## Calculated values of defect formation energy and density of states near the Fermi level for point defects in crystals that contain tin

This table gives the defect formation energy and density of states near the Fermi level of 8 point defects in crystals that contain tin. All values were calculated with LDA using CP2K 2026.2.

| crystal | crystal structure | defect | defect formation energy (eV) | DOS within 0.4 eV of the Fermi level (states/eV per atom) |
|---|---|---|---|---|
| Si3Ge4Sn | P3m1 | Ge vacancy (next to 1 Ge and 3 Sn), cell of 31 atoms | 1.05 | 0.185 |
| SiGe3Sn2 | P3m1 | Sn interstitial, cell of 25 atoms | 2.92 | 0.172 |
| TiSnSe4 | P-3m1 | Sn-on-Ti antisite, cell of 24 atoms | 2.79 | 0.270 |
| SnGeSiC | P3m1 | Sn-on-Ge antisite, cell of 36 atoms | 1.03 | 0.081 |
| Ge3Sn | P3m1 | Sn-on-Ge antisite (site 2 of 6), cell of 32 atoms | 0.22 | 0.147 |
| Si5Ge3SnC3 | Cm | Ge vacancy (site 2 of 3), cell of 23 atoms | 0.27 | 0.215 |
| GeSnSe4 | P-3m1 | Ge-on-Sn antisite, cell of 36 atoms | 0.55 | 0.284 |
| SiGe5Sn2 | R3m | Ge vacancy (site 1 of 5), cell of 31 atoms | 0.15 | 0.220 |

The lowest density of states near the Fermi level in this set is that of the Sn-on-Ge antisite in SnGeSiC (0.081 states/eV per atom), and the highest is that of the Ge-on-Sn antisite in GeSnSe4 (0.284 states/eV per atom). I could not identify a clear trend linking the defect formation energies to the densities of states near the Fermi level in this set. The mean density of states near the Fermi level is 0.175 states/eV per atom among the 5 crystals that contain silicon and 0.234 states/eV per atom among the others. The defects are neutral, and their energies are for atoms exchanged with the pure elements.